Values of lattice parameter a, Young's modulus, Debye temperature and maximum zone-centre phonon frequency without LO shift for 10 crystals of space group P2 that contain silicon are given below. They were computed with UPET 0.3.1 using PET-OMAD-S.

| crystal | a (Å) | Young's modulus (GPa) | elastic Debye temperature (K) | max. phonon at Γ, no LO shift (cm⁻¹) |
|---|---|---|---|---|
| HfTiWSi6 | 4.74 | 277.32 | 530.16 | 396.6 |
| ZrTiTaSi6 | 4.79 | 241.25 | 539.91 | 376.9 |
| ZrTaWSi6 | 4.75 | 286.90 | 520.06 | 396.7 |
| ZrTaMoSi6 | 4.75 | 276.11 | 550.09 | 394.8 |
| TiNbWSi6 | 4.69 | 297.53 | 592.62 | 401.3 |
| ZrTaNbSi6 | 4.82 | 262.81 | 541.63 | 375.5 |
| TiVWSi6 | 4.60 | 309.43 | 627.58 | 424.0 |
| ZrTiWSi6 | 4.75 | 265.98 | 563.73 | 391.4 |
| Zr3WSi5Ge3 | 5.00 | 230.60 | 478.23 | 381.1 |
| Hf3WSi5Ge3 | 4.97 | 240.49 | 423.22 | 368.7 |

Of all entries, Zr3WSi5Ge3 has the largest lattice parameter a, at 5.00 Å, and TiVWSi6 the smallest, at 4.60 Å. In most cases, the higher the Young's modulus, the smaller the lattice parameter a. ZrTaWSi6 departs from the tendency relative to HfTiWSi6: Young's modulus 286.90 GPa against 277.32 GPa, lattice parameter a 4.75 Å against 4.74 Å. Its lattice parameter a is thus larger although its Young's modulus is higher. The 5 crystals that contain titanium have a mean lattice parameter a of 4.71 Å. For the others, the mean is 4.86 Å.